## Computed mean nearest-neighbour distance and minimum direct gap of sheets that contain sulfur

The table below lists the mean nearest-neighbour distance and minimum direct gap of 15 sheets that contain sulfur, calculated with PBEsol in VASP 6.6.1.

| crystal | mean nearest-neighbour distance (Å) | minimum direct gap (eV) |
|---|---|---|
| SrBiS2F | 2.544 | 0.8 |
| InBi3Te4SeS | 2.895 | 1.0 |
| Bi3SbTe4SeS | 2.937 | 1.2 |
| Zr2Hf2Se5S3 | 2.579 | 0.5 |
| GeSeS | 2.464 | 0.7 |
| AlGaP2S6 | 2.175 | 1.5 |
| ScSnSbS4 | 2.662 | 1.0 |
| InBiTe2S | 2.858 | 1.0 |
| TaNbSe2S2I4 | 2.533 | 1.4 |
| BiAsS3 | 2.439 | 1.4 |
| ScInS3 | 2.531 | 2.5 |
| ZrHf2TiS8 | 2.471 | 0.6 |
| Ga2Sb2Te2SeS3 | 2.486 | 0.7 |
| Sc2Sb2Te3S3 | 2.643 | 1.1 |
| ScInSb2S6 | 2.566 | 1.4 |

The upper end of the minimum direct gap range was 2.5 eV, for ScInS3. The lower end was 0.5 eV, for Zr2Hf2Se5S3. Sorting the entries by mean nearest-neighbour distance did not bring any order into the minimum direct gap.